# Computed net spin moments per atom for a set of crystals that contain oxygen

The net spin moments per atom in this table belong to 10 crystals that contain oxygen and result from calculations with HSE06 in the unnamed plane-wave code. The crystal structures were relaxed with PBE before these calculations. Unlike the other columns, the mean atomic mass comes from the chemical formula, not from a calculation.

| crystal | structure | mean atomic mass (u) | net moment per atom (μB) |
|---|---|---|---|
| MnZnO2 | P1 | 38 | 0.00 |
| Hf3VO8 | P-4m2 | 60 | 0.08 |
| TiCo2SnO6 | R3 | 38 | 0.60 |
| VMnO3 | R-3 | 31 | 0.80 |
| GaInFeO4 | R3m | 43 | 0.60 |
| NiSnBi2O6 | Cm | 69 | 0.20 |
| SrRu2PbO6 | Imm2 | 59 | 0.40 |
| DyGaO3 | R3c | 56 | 1.00 |
| TiVO4 | Pc | 27 | 0.17 |
| LiMnAsO4 | Pnma | 29 | 0.71 |

DyGaO3 has the largest net spin moment per atom in the table, 1.00 μB, and MnZnO2 has the smallest, 0.00 μB. In this table the net spin moment per atom does not follow the mean atomic mass in any clear way.